Point defects in crystals that contain gallium: outward shift of the neighbours, defect formation energy and maximum shift of a host atom

For this exercise I calculated the outward shift of the neighbours, defect formation energy and maximum shift of a host atom of 11 point defects in crystals that contain gallium with PBEsol, running VASP, and collected the results in the table below.

| crystal | crystal structure | defect | mean outward shift of neighbours (Å) | defect formation energy (eV) | max. shift of a host atom (Å) |
|---|---|---|---|---|---|
| Ga5InAs6 | P31m | In-on-Ga antisite (site 2 of 2), cell of 36 atoms | 0.1 | 0.46 | 0.1 |
| GaIn3N4 | P3m1 | In-on-Ga antisite, cell of 32 atoms | 0.1 | 0.72 | 0.2 |
| AlGaInN3 | P3m1 | In vacancy (site 2 of 2), cell of 35 atoms | 0.0 | 5.71 | 0.2 |
| Al5GaN6 | P3m1 | Al vacancy (site 1 of 5), cell of 47 atoms | 0.2 | 9.26 | 0.2 |
| GaB4P5 | Cm | P-on-B antisite (site 4 of 4), cell of 30 atoms | 0.2 | 2.77 | 0.2 |
| Al2GaInP4 | P3m1 | In-on-P antisite (next to 3 Ga and 1 In), cell of 32 atoms | 0.2 | 2.40 | 0.2 |
| AlGaIn2P4 | P3m1 | Al-on-P antisite (next to 1 Al and 3 In), cell of 32 atoms | 0.1 | 2.73 | 0.3 |
| Al4Ga3InN8 | Pm | Al vacancy (site 1 of 4), cell of 31 atoms | 0.2 | 9.01 | 0.3 |
| Ga2PN | R3m | P-on-N antisite, cell of 28 atoms | 0.3 | −0.45 | 0.3 |
| Ga3B4As7 | R3m | Ga vacancy (site 1 of 3), cell of 41 atoms | −0.4 | 0.65 | 0.4 |
| MgScGaO4 | Imma | O vacancy (next to 2 Ga, 1 Mg and 1 Sc), cell of 27 atoms | 0.0 | 5.54 | 0.7 |

No crystal in the table has a defect formation energy above that of the Al vacancy in Al5GaN6 (9.26 eV) or below that of the P-on-N antisite in Ga2PN (−0.45 eV). Among these crystals, knowing the maximum shift of a host atom tells me little about the defect formation energy. I split the table into the 5 crystals that contain aluminium and the remaining ones. Their mean defect formation energies are 5.82 eV and 1.61 eV.

Each defect is neutral, and its energy counts atoms as exchanged with the pure elements.